# A table of films with (100) faces that contain aluminium with their work function, band gap and mean nearest-neighbour distance

Each row is one of 9 films with (100) faces that contain aluminium. The work function, band gap and mean nearest-neighbour distance come from calculations with PBE. The program was Quantum ESPRESSO.

```
crystal          crystal structure    film  work function (eV)  band gap (eV)  mean nearest-neighbour distance (Å)
Al4CuRu(100)                  I422   6.0 Å                 4.3          0.000                               2.5112
NbAl2Ni(100)                 I-4m2   7.6 Å                 4.0          0.000                               2.5324
Al2Ru(100)                  I4/mmm   9.5 Å                 4.3          0.000                               2.5661
TiAl4Mo(100)                  P2/m  12.2 Å                 4.1          0.000                               2.6715
La2AlPtSi2(100)               Imm2   6.4 Å                 3.7          0.000                               2.6985
LaAl3Au(100)                  I4mm   6.6 Å                 3.9          0.000                               2.7247
TiAl4(100)                    C2/m  10.9 Å                 4.4          0.000                               2.7263
Al3Ag(100)                    C2/m   4.8 Å                 4.3          0.000                               2.7827
LaAl4(100)                  I4/mmm   6.5 Å                 3.9          0.000                               2.7889
```

The largest mean nearest-neighbour distance belongs to LaAl4(100), with 2.7889 Å. The smallest mean nearest-neighbour distance belongs to Al4CuRu(100), with 2.5112 Å. Sorting by work function does not sort by mean nearest-neighbour distance. In this set they seem unrelated.